**Table of calculated mean nearest-neighbour distance and density: crystals that contain vanadium**

For 16 crystals that contain vanadium, the mean nearest-neighbour distance and density were calculated with SevenNet-0, using SevenNet 0.13.0. The results are given in the table below. The mean atomic mass is taken from the formula of each crystal and was not calculated.

```
crystal      structure  mean nearest-neighbour distance (Å)  density (g/cm³)  mean atomic mass (u)
TaV2       cubic Laves                               2.6682             10.3                    94
Nb2VSbO10           Pm                               1.8889              4.5                    37
VWSi2Ge2        P4/mmm                               2.5633              8.6                    73
LiVAsO5           Pnma                               1.7518              3.7                    27
V4FeS8           F-43m                               2.3000              3.9                    40
VAs               Pnma                               2.4430              6.8                    63
TiVO3              R-3                               1.9465              4.5                    29
V4GaS8           F-43m                               2.3072              3.8                    41
VMoH                Cm                               1.8415              7.9                    49
TaV2MoSe6           R3                               2.5518              7.0                    85
HfVO4             Cmmm                               1.9826              7.0                    49
Ta3VCr2C6           P3                               2.0141             10.0                    64
VCrO4             Cmcm                               1.7824              3.8                    28
CaV2As2          P-3m1                               2.5534              5.0                    58
Nb3VO8            Cmmm                               2.0278              5.2                    38
VAsO4             Cmcm                               1.7600              4.2                    32
```

The mean nearest-neighbour distance ranges from 1.7518 Å for LiVAsO5 to 2.6682 Å for TaV2. In most cases, a larger mean nearest-neighbour distance goes together with a higher mean atomic mass. Comparing Nb3VO8 with VMoH shows an exception. The mean nearest-neighbour distance of Nb3VO8 is larger (2.0278 Å against 1.8415 Å), while its mean atomic mass is lower (38 u against 49 u). TaV2MoSe6 and CaV2As2 have nearly the same mean nearest-neighbour distance (2.5518 Å and 2.5534 Å), yet their values of mean atomic mass differ clearly: 85 u and 58 u.